Crystals of the CsCl type compared by Fermi velocity and net spin moment per atom

The table below lists 14 crystals of the CsCl type with their Fermi velocity and net spin moment per atom, all of them calculated with PBEsol in FLEUR MaX-R8.1. The geometries used here come from an earlier relaxation with LDA.

| crystal | mean Fermi velocity (×10⁵ m/s) | net moment per atom (μB) |
|---|---|---|
| TmHg | 0.908 | 0.63 |
| TmZn | 0.843 | 0.63 |
| TmCd | 0.894 | 0.64 |
| ErCd | 0.490 | 1.19 |
| MnFe | 3.189 | 1.47 |
| FePd | 2.852 | 1.68 |
| FePt | 3.243 | 1.68 |
| FeNi | 2.617 | 1.69 |
| FeCo | 3.690 | 2.19 |
| GdAu | 5.092 | 3.56 |
| GdSc | 3.297 | 3.58 |
| GdAg | 4.222 | 3.62 |
| GdZn | 3.601 | 3.76 |
| BaGd | 1.760 | 3.86 |

Of all the crystals here, the Fermi velocity is highest for GdAu (5.092 ×10⁵ m/s) and lowest for ErCd (0.490 ×10⁵ m/s). Looking across the table, a higher Fermi velocity tends to come with a larger net spin moment per atom.

The tendency does not hold for every pair. FeCo has the higher Fermi velocity (3.690 ×10⁵ m/s against 1.760 ×10⁵ m/s for BaGd), yet its net spin moment per atom of 2.19 μB is smaller than that of BaGd, at 3.86 μB. Likewise, if you compare GdAu with GdZn, you find that the Fermi velocity of GdAu is higher, at 5.092 ×10⁵ m/s versus 3.601 ×10⁵ m/s, but the net spin moment per atom of GdAu (3.56 μB) is smaller than that of GdZn (3.76 μB). The Fermi velocity of FePt is 3.243 ×10⁵ m/s and that of GdSc is 3.297 ×10⁵ m/s, about the same. Their net spin moments per atom, though, come out quite different: 1.68 μB and 3.58 μB. Take TmZn 0.843 ×10⁵ m/s, TmCd 0.894 ×10⁵ m/s, TmHg 0.908 ×10⁵ m/s: only one element changes, down its group, and the Fermi velocity climbs steadily along the way.